### Computed formation energy and mean nearest-neighbour distance across crystals of space group Cm

For this table we calculated the formation energy and mean nearest-neighbour distance of 8 crystals of space group Cm, using MACE-MPA-0 as implemented in MACE. Mean atomic masses are taken from the formulas and are not part of the calculated output.

| crystal | formation energy (eV/atom) | mean nearest-neighbour distance (Å) | mean atomic mass (u) |
|---|---|---|---|
| Y3AlO6 | −3.389 | 2.0352 | 38.97 |
| CdSiO3 | −1.956 | 1.8165 | 37.70 |
| Al3Ga2P5 | −0.548 | 2.3792 | 37.53 |
| B2SbN3 | −0.540 | 1.5491 | 30.90 |
| Sn2Pb3Se4S | −0.510 | 2.9851 | 120.70 |
| Al2InP3 | −0.482 | 2.4127 | 43.62 |
| GeSnSb2Te2Se3 | −0.205 | 2.7404 | 103.00 |
| AlGa2Sb3As4P2 | −0.092 | 2.5107 | 74.45 |

As a rule of thumb for this set, the larger the mean nearest-neighbour distance, the higher the formation energy, with some exceptions. The trend does not hold for Y3AlO6 and B2SbN3. Y3AlO6 has a larger mean nearest-neighbour distance than B2SbN3 (2.0352 Å and 1.5491 Å). Its formation energy of −3.389 eV/atom is still lower than the −0.540 eV/atom of B2SbN3. Sn2Pb3Se4S and AlGa2Sb3As4P2 also go against the tendency: Sn2Pb3Se4S has the larger mean nearest-neighbour distance of the two (2.9851 Å against 2.5107 Å), yet its formation energy is lower (−0.510 eV/atom against −0.092 eV/atom). Of all entries, Y3AlO6 has the lowest formation energy and AlGa2Sb3As4P2 the highest, at −3.389 eV/atom and −0.092 eV/atom respectively.